**Computed values: formation energies of crystals that contain fluorine**

Calculations with PBEsol in the unnamed code gave the formation energies of 11 crystals that contain fluorine. These values are collected in the table. Unlike the other columns, the mean atomic mass is fixed by the formula. It was not calculated.

```
crystal,mean atomic mass (u),formation energy (eV/atom)
CaF2 (P4/mmm),26.0,-3.7165
ZrVF6 (Fm-3m),32.0,-3.2645
Cs3CeF6 (Fm-3m),65.3,-3.1646
CsVF4 (P-62m),43.3,-2.9032
KF (rock salt),29.0,-2.7162
Cs4NaLiCo2F12 (R3m),45.4,-2.4470
Mg3In2O5F2 (I4/mmm),35.0,-1.9566
HgPb2F6 (I4/mmm),81.0,-1.9248
TaNF (Cmmm),71.3,-1.4740
VAsF (Cmmm),48.3,-1.1284
BiTeF (P6_3mc),118.5,-1.1021
```

Where the formation energy is higher, the mean atomic mass is mostly higher too. Check Mg3In2O5F2 and Cs3CeF6 for yourself. Mg3In2O5F2 has the higher formation energy (-1.9566 eV/atom, against -3.1646 eV/atom for Cs3CeF6), yet its mean atomic mass (35.0 u) is lower than that of Cs3CeF6 (65.3 u). VAsF and HgPb2F6 form another exception. VAsF has the higher formation energy, -1.1284 eV/atom against -1.9248 eV/atom. Its mean atomic mass is nonetheless lower, 48.3 u against 81.0 u.